## Crystals of three elements: formation energy and density

Here we look at 11 crystals of three elements. Their formation energy and density were calculated with PET-OMAD-S, using UPET, and are collected in the table.

| crystal | formation energy (eV/atom) | density (g/cm³) |
|---|---|---|
| Na3LiBr4 (P-43m) | −1.581 | 2.569 |
| Cs2PtCl4 (P4/mmm) | −1.416 | 3.999 |
| Ca5As3H (P6_3/mcm) | −1.140 | 3.559 |
| LaScSi (I4/mmm) | −0.610 | 4.824 |
| LaAlSi (I4_1md) | −0.574 | 4.825 |
| In4SeS5 (C2) | −0.551 | 5.146 |
| Pb10SeS9 (C2/m) | −0.546 | 7.789 |
| Pb8Se5S3 (P2/m) | −0.530 | 8.130 |
| Li2GaPb (P4/mmm) | −0.244 | 6.526 |
| Ga4Sb3P (Pmm2) | −0.162 | 5.366 |
| Si2GeSn (Fmm2) | 0.170 | 4.069 |

If we order the crystals by density, the formation energy mostly increases along the list as well. A case that runs against it is Pb10SeS9, whose density of 7.789 g/cm³ exceeds the 4.069 g/cm³ of Si2GeSn, while its formation energy of −0.546 eV/atom is lower than the value for Si2GeSn, 0.170 eV/atom. With densities of 3.999 g/cm³ and 4.069 g/cm³, Cs2PtCl4 and Si2GeSn are close in density, but their formation energies (−1.416 eV/atom and 0.170 eV/atom) are not. The highest formation energy in the table is that of Si2GeSn, at 0.170 eV/atom. At the other end stands Na3LiBr4, with −1.581 eV/atom.